Defect formation energy, outward shift of the neighbours and maximum shift of a host atom across point defects in crystals that contain germanium, computed values

This report covers 8 point defects in crystals that contain germanium. Their defect formation energy, outward shift of the neighbours and maximum shift of a host atom were obtained from MACE-MPA-0 calculations carried out with MACE.

| crystal | crystal structure | defect | defect formation energy (eV) | mean outward shift of neighbours (Å) | max. shift of a host atom (Å) |
|---|---|---|---|---|---|
| MoSiGe | I4mm | Ge-on-Mo antisite, cell of 27 atoms | 3.64 | 0.09 | 0.12 |
| Si3GeO8 | P1 | O vacancy (site 2 of 8), cell of 23 atoms | 4.79 | -0.18 | 0.43 |
| Ca3GeO | Imma | O vacancy, cell of 29 atoms | 7.19 | 0.05 | 0.09 |
| TiGe2 | Fddd | Ti vacancy, cell of 35 atoms | 1.30 | -0.03 | 0.11 |
| Si3Ge5 | P3m1 | Si vacancy (site 1 of 3), cell of 31 atoms | 1.88 | -0.25 | 0.37 |
| ZnIn2GeO6 | R-3 | In-on-Zn antisite, cell of 40 atoms | -0.06 | 0.02 | 0.08 |
| Si4GeC | Imm2 | C-on-Si antisite (next to 1 C), cell of 30 atoms | 1.35 | -0.30 | 0.32 |
| SiGe | P6_3mc | Si vacancy (site 1 of 2), cell of 31 atoms | 2.04 | -0.53 | 1.94 |

Most crystals with a larger outward shift of the neighbours show a smaller maximum shift of a host atom, but this holds as a tendency rather than a rule. An example that breaks the trend is the Ge-on-Mo antisite in MoSiGe, which has a larger outward shift of the neighbours than the In-on-Zn antisite in ZnIn2GeO6 (0.09 Å and 0.02 Å) but a maximum shift of a host atom that is larger (0.12 Å and 0.08 Å). The largest maximum shift of a host atom belongs to the Si vacancy in SiGe (1.94 Å), the smallest maximum shift of a host atom to the In-on-Zn antisite in ZnIn2GeO6 (0.08 Å). The mean maximum shift of a host atom is 0.64 Å among the 5 crystals that contain silicon and 0.09 Å among the rest.